Here you find calculated change in volume per atom and gap between filled and empty levels for 16 antimony-doped crystals that contain nitrogen. The method is r2SCAN, and the program is VASP 6.6.1.

\begin{tabular}{lrrrr}
\hline
crystal & crystal structure & defect & change in volume (\%) & gap between filled and empty levels (eV) \\
\hline
Ge3Sn3N8 & C2 & Sb-doped, cell of 28 atoms & 3.6 & 0.000 \\
HfGe5N8 & I-4 & Sb-doped, cell of 28 atoms & 3.0 & 0.000 \\
Sn3N4 & Fd-3m & Sb-doped, cell of 28 atoms & 1.2 & 0.000 \\
NaSnN & P6\_3mc & Sb-doped, cell of 24 atoms & 0.2 & 0.000 \\
Hf3N4 & I-43d & Sb-doped, cell of 28 atoms & 1.7 & 0.000 \\
Ti5SiN8 & I-4 & Sb-doped, cell of 28 atoms & 1.6 & 0.000 \\
MgGeN2 & R-3m & Sb-doped, cell of 28 atoms & 6.3 & 0.000 \\
SiGe5N8 & Pm & Sb-doped, cell of 28 atoms & 3.8 & 0.000 \\
Al4As2PN & Cm & Sb-doped, cell of 32 atoms & 2.5 & 0.022 \\
Al5GaAs3P2N & Cm & Sb-doped, cell of 36 atoms & 2.3 & 0.158 \\
ScN & P6\_3/mmc & Sb-doped, cell of 32 atoms & 7.0 & 0.335 \\
Sr2SiCN4 & C2/m & Sb-doped, cell of 32 atoms & 0.8 & 0.643 \\
MgSiN2 & Pna2\_1 & Sb-doped, cell of 32 atoms & 3.7 & 0.710 \\
Si2GeN4 & Pm & Sb-doped, cell of 28 atoms & 3.0 & 0.788 \\
CuPN2 & I-42d & Sb-doped, cell of 40 atoms & 3.6 & 1.376 \\
AlN & wurtzite & Sb-doped, cell of 72 atoms & 1.7 & 2.485 \\
\hline
\end{tabular}

Sb-doped NaSnN has the smallest change in volume per atom of all entries. Sb-doped ScN has the largest change in volume per atom. Knowing the change in volume per atom of a crystal in this table does not help you guess its gap between filled and empty levels.